# The formation energy and lattice parameter a of crystals of space group Pna2_1

The table lists the formation energy and lattice parameter a of 11 crystals of space group Pna2_1, calculated with PBE in the unnamed code. The mean atomic mass is not a calculated result. It follows directly from the formula.

```
crystal  formation energy (eV/atom)  a (Å)  mean atomic mass (u)
MgGeSb2                      -0.071   7.72                 85.11
LiInSe2                      -0.880   7.33                 69.93
MgGeAs2                      -0.267   7.11                 61.69
SnSO                         -0.719   5.90                 55.59
GaInN2                       -0.146   5.86                 53.14
ZnSnN2                        0.070   5.91                 53.03
InCuO2                       -0.899   6.70                 52.59
MgGeP2                       -0.331   6.81                 39.72
TiZnO3                       -2.308   5.35                 32.25
MgGeN2                       -0.550   5.55                 31.24
SiO2                         -2.785   5.13                 20.03
```

Now compare lattice parameter a and mean atomic mass. Crystals with a larger lattice parameter a mostly have a higher mean atomic mass as well. This is a tendency, not a strict rule. Here is a case that breaks the rule. MgGeP2 has a lattice parameter a of 6.81 Å, SnSO one of 5.90 Å. So the lattice parameter a is larger for MgGeP2. Its mean atomic mass is 39.72 u, though, and that is lower than 55.59 u for SnSO. In this table, 4 crystals contain oxygen. Their mean lattice parameter a is 5.77 Å. The remaining crystals average 6.61 Å.